# Calculated maximum zone-centre phonon frequency without LO shift, volume per atom, bulk modulus and density of crystals that contain indium

The table lists the maximum zone-centre phonon frequency without LO shift, volume per atom, bulk modulus and density of 10 crystals that contain indium, as calculated with PBE in the unnamed plane-wave code.

| crystal | structure | max. phonon at Γ, no LO shift (cm⁻¹) | volume per atom (Å³) | bulk modulus (GPa) | density (g/cm³) |
|---|---|---|---|---|---|
| In4NiAg | I422 | 185 | 21.1 | 66 | 8.200 |
| InAs | zinc blende | 199 | 29.6 | 48 | 5.322 |
| In4SbP3 | P3m1 | 304 | 28.8 | 51 | 4.860 |
| AlGaInAs3 | P3m1 | 348 | 25.5 | 57 | 4.730 |
| Li3In | Cu3Au type | 356 | 19.0 | 23 | 2.962 |
| In6As3P2N | P31m | 452 | 25.8 | 59 | 5.302 |
| In2BSb2P | P3m1 | 496 | 26.8 | 53 | 5.312 |
| In5AsN4 | Imm2 | 515 | 18.2 | 98 | 6.449 |
| Ga5In3N8 | P3m1 | 681 | 13.3 | 146 | 6.267 |
| InAsO4 | Cmmm | 733 | 11.5 | 162 | 6.104 |

The maximum zone-centre phonon frequency without LO shift of InAsO4, 733 cm⁻¹, is the highest value in the table. At the other end, 185 cm⁻¹ is obtained for In4NiAg. Volume per atom and maximum zone-centre phonon frequency without LO shift tend to run in opposite directions: where the volume per atom is larger, the maximum zone-centre phonon frequency without LO shift is mostly lower.

In2BSb2P and In4NiAg go against this. Although the volume per atom of In2BSb2P (26.8 Å³) is larger than that of In4NiAg (21.1 Å³), a higher maximum zone-centre phonon frequency without LO shift is obtained for In2BSb2P: 496 cm⁻¹ against 185 cm⁻¹. A mean maximum zone-centre phonon frequency without LO shift of 549 cm⁻¹ is found for the 3 crystals that contain nitrogen, compared with 374 cm⁻¹ for the rest.